Each row gives density of states near the Fermi level and work function for one of 10 films with (100) faces that contain indium. The values come from PBEsol calculations in GPAW.

```
crystal	crystal structure	film	DOS within 0.2 eV of the Fermi level (states/eV per atom)	work function (eV)
In3SbP2(100)	–	8 Å, P at the surface	0.64	4.51
In2SbP(100)	–	12 Å, P at the surface	0.55	4.48
InAg(100)	–	7 Å, In at the surface	0.40	4.28
In5Bi2Sb3(100)	–	14 Å, Bi at the surface	0.45	4.26
In5Sb3As2(100)	–	14 Å, As at the surface	0.43	4.24
CaIn(100)	I4/mmm	3.6 Å	1.12	4.12
MgInPb2(100)	–	11 Å, In at the surface	0.43	3.99
Sr5Al12In8(100)	–	11 Å, In at the surface	0.29	3.89
Sc2InNiPd(100)	–	7 Å, Pd at the surface	0.70	3.54
Lu2InPd2(100)	P4/mbm	11.4 Å	0.55	3.42
```

CaIn(100) has the highest density of states near the Fermi level in the table, at 1.12 states/eV per atom. Sr5Al12In8(100) has the lowest, at 0.29 states/eV per atom. Knowing the density of states near the Fermi level of a crystal here says little about its work function.